Work function and density of states near the Fermi level of films with (110) faces

Below are 17 films with (110) faces. For each one, the table shows the work function and density of states near the Fermi level that come out of our PBEsol calculations in VASP 6.6.1. The geometry comes from another method: we relax each crystal structure with PBE before computing anything else.

| crystal | crystal structure | film | work function (eV) | DOS within 0.2 eV of the Fermi level (states/eV per atom) |
|---|---|---|---|---|
| Li9Al4(110) | P-1 | 8.7 Å | 3.6 | 0.44 |
| Ti2CN(110) | P4/mmm | 8.6 Å | 3.6 | 0.27 |
| MgCd(110) | Pmma | 8.2 Å | 3.9 | 0.38 |
| MgIn(110) | P4/mmm | 6.9 Å | 3.9 | 0.61 |
| ScZnAlPd(110) | F-43m | 11.3 Å | 4.1 | 0.53 |
| Mg2Al5Ni7(110) | – | 14 Å, Mg at the surface | 4.1 | 0.45 |
| TiAlAgRu(110) | F-43m | 4.4 Å | 4.4 | 0.90 |
| Mn2ZnAl(110) | P4/mmm | 7.7 Å | 4.5 | 0.89 |
| WSiGe(110) | – | 9 Å, Ge at the surface | 4.5 | 0.62 |
| TaAlNiRu(110) | P4mm | 8.6 Å | 4.5 | 0.76 |
| TiNiCu(110) | I4mm | 6.6 Å | 4.5 | 0.78 |
| TaNb3(110) | Fm-3m | 4.7 Å | 4.6 | 1.37 |
| Nb(110) | bcc | 18.7 Å | 4.6 | 1.41 |
| Ta2W2Mo(110) | I4mm | 9.1 Å | 4.8 | 0.76 |
| TaWMo2(110) | Heusler | 6.8 Å | 4.8 | 1.10 |
| AlCo(110) | CsCl type | 10.1 Å | 4.9 | 0.63 |
| Fe3C2(110) | I4/mmm | 8.0 Å | 5.0 | 0.72 |

When the work function goes up, the density of states near the Fermi level mostly goes up with it. Compare AlCo(110) with TiAlAgRu(110). With 4.9 eV against 4.4 eV, AlCo(110) has the larger work function, yet its density of states near the Fermi level of 0.63 states/eV per atom comes out lower than the 0.90 states/eV per atom we find for TiAlAgRu(110).